For 6 crystals of space group C222 that contain phosphorus, the lattice parameter a, shear modulus and lattice parameter b given below were calculated with PBEsol using the unnamed plane-wave code.

```
crystal      a (Å)  shear modulus (GPa)  b (Å)
In6SbAsP4   6.0189                 27.8  18.04
AlGa2In3P6  5.6500                 39.5  16.94
Al2Ga4As5P  5.6278                 43.2  16.88
AlGaInP3    5.5858                 42.0  16.83
Al5InP6     5.5355                 43.0  16.59
Al2Ga4P3N3  4.9802                 68.7  14.59
```

Every crystal takes the same place in the order by lattice parameter a as in the order by lattice parameter b. In6SbAsP4 has the largest lattice parameter b in the table, 18.04 Å, and Al2Ga4P3N3 the smallest, 14.59 Å.